Listed here are 8 crystals of space group Pnma together with their density, maximum atomic spin moment and volume per atom. All values were obtained from PBE calculations carried out in Quantum ESPRESSO 7.5.

```
crystal   density (g/cm³)  max. spin moment of an atom (μB)  volume per atom (Å³)
LiMnPO4             3.353                             4.169                 11.10
FeAs                7.957                             1.244                 13.64
LiMnAsO4            3.944                             4.144                 12.08
NbMnP               7.534                             1.098                 13.14
MnCoSi              6.587                             2.892                 11.93
CoAs                8.197                             0.247                 13.56
CaMnO3              4.477                             2.441                 10.61
LiCoPO4             3.748                             2.486                 10.18
```

Across the table, the density is usually lower where the maximum atomic spin moment is larger. The tendency does not hold for FeAs and NbMnP: FeAs has the larger maximum atomic spin moment of the two, 1.244 μB against 1.098 μB, but its density, 7.957 g/cm³, is higher than that of NbMnP, 7.534 g/cm³. For the 4 crystals that contain oxygen, the mean density comes to 3.881 g/cm³, whereas the other crystals average 7.569 g/cm³.